Data: ionisation energy, electron affinity and minimum direct gap of 7 films with (001) faces, each value calculated in CP2K 2026.2 with PBE. The structures used here are those relaxed with r2SCAN.

| crystal | crystal structure | film | ionisation energy (eV) | electron affinity (eV) | minimum direct gap (eV) |
|---|---|---|---|---|---|
| YN(001) | rock salt | 7.4 Å | 3.132 | 2.8 | 0.32 |
| Ag2CO3(001) | P2_1/m | 9.8 Å | 6.239 | 5.1 | 1.27 |
| Sc2AlN3(001) | C2/m | 5.9 Å | 3.327 | 1.5 | 1.78 |
| GeO2(001) | P4_12_12 | 10.8 Å | 8.025 | 5.8 | 2.23 |
| MgTi2O5(001) | Cmcm | 15.0 Å | 6.144 | 4.0 | 2.59 |
| Li2TiF6(001) | P4_2/mnm | 18.1 Å | 8.291 | 3.7 | 4.58 |
| NaBF4(001) | Cmcm | 3.4 Å | 9.079 | 1.6 | 7.81 |

The largest minimum direct gap belongs to NaBF4(001) (7.81 eV), the smallest minimum direct gap to YN(001) (0.32 eV). A larger minimum direct gap generally goes with a higher ionisation energy. Sc2AlN3(001) and Ag2CO3(001) run against this tendency. Sc2AlN3(001) has the larger minimum direct gap, 1.78 eV against 1.27 eV, but its ionisation energy, 3.327 eV, is lower than the 6.239 eV of Ag2CO3(001).